### A table of density and mean nearest-neighbour distance for crystals of three elements

The table below collects the density and mean nearest-neighbour distance for 14 crystals of three elements, computed with r2SCAN+SOC in the unnamed code. The mean atomic mass column isn't a calculated result, since it simply follows from the formula.

| crystal | structure | mean atomic mass (u) | density (g/cm³) | mean nearest-neighbour distance (Å) |
|---|---|---|---|---|
| HfSiO4 | F-43m | 45.1 | 3.266 | 1.67 |
| HfTi2N3 | P2/m | 52.7 | 8.520 | 2.15 |
| SrHfO3 | cubic perovskite | 62.8 | 7.477 | 2.23 |
| HfTiO4 | P-4m2 | 48.4 | 7.680 | 1.97 |
| Rh2WO6 | P4_2/mnm | 54.0 | 8.310 | 1.94 |
| Hf2InC | P6_3/mmc | 121.0 | 11.446 | 2.48 |
| SrCu2Ge2 | I4/mmm | 72.0 | 6.490 | 2.63 |
| ScZn2Ru | Heusler | 69.2 | 7.603 | 2.70 |
| SiSn6Pb5 | P1 | 148.0 | 6.735 | 2.81 |
| WMo7N8 | P3m1 | 60.5 | 9.985 | 2.14 |
| WSiGe | I4mm | 94.9 | 11.075 | 2.62 |
| VRuSb | half-Heusler | 91.3 | 8.388 | 2.60 |
| Hf2InC | R3m | 121.0 | 11.434 | 2.48 |
| CdPbSe2 | P4/mmm | 119.4 | 7.571 | 2.97 |

If we look down the mean nearest-neighbour distance column, CdPbSe2 has the largest mean nearest-neighbour distance, 2.97 Å, while HfSiO4 has the smallest mean nearest-neighbour distance, 1.67 Å. Most of the time, the crystal with the higher mean atomic mass is also the one with the larger mean nearest-neighbour distance. One exception is Hf2InC (P6_3/mmc) against ScZn2Ru: Hf2InC (P6_3/mmc) has the higher mean atomic mass (121.0 u against 69.2 u), yet its mean nearest-neighbour distance is smaller, 2.48 Å against 2.70 Å.